A table of densities of states near the Fermi level for crystals of four elements

Calculations with LDA, carried out in Quantum ESPRESSO 7.5, give the densities of states near the Fermi level of the 8 crystals of four elements listed below. The crystal structures had been relaxed beforehand with r2SCAN. The mean atomic mass follows from the chemical formula alone and is not a result of the calculations.

| crystal | structure | mean atomic mass (u) | DOS within 0.2 eV of the Fermi level (states/eV per atom) |
|---|---|---|---|
| La3Zr3In2C2 | P-4m2 | 94 | 0.56 |
| Ti2TaAl2W3 | C2 | 110 | 1.13 |
| Mg2ZnCuO4 | P4/mmm | 30 | 0.17 |
| ZrTi3Si2Ge2 | Pm | 55 | 0.43 |
| NaSr2SiBr | P4mm | 61 | 0.20 |
| Al4CuPt2Ir | Cmmm | 94 | 0.37 |
| NbMo2Si5Ge | Cm | 55 | 0.31 |
| TaMo2Si5Ge | Cm | 65 | 0.31 |

On the whole, a higher density of states near the Fermi level goes with a higher mean atomic mass in this table. ZrTi3Si2Ge2 and TaMo2Si5Ge run against this tendency: the density of states near the Fermi level of ZrTi3Si2Ge2 is higher (0.43 states/eV per atom against 0.31 states/eV per atom), yet its mean atomic mass is lower (55 u against 65 u). Ti2TaAl2W3 has the highest density of states near the Fermi level in the table, 1.13 states/eV per atom, and Mg2ZnCuO4 the lowest density of states near the Fermi level, 0.17 states/eV per atom.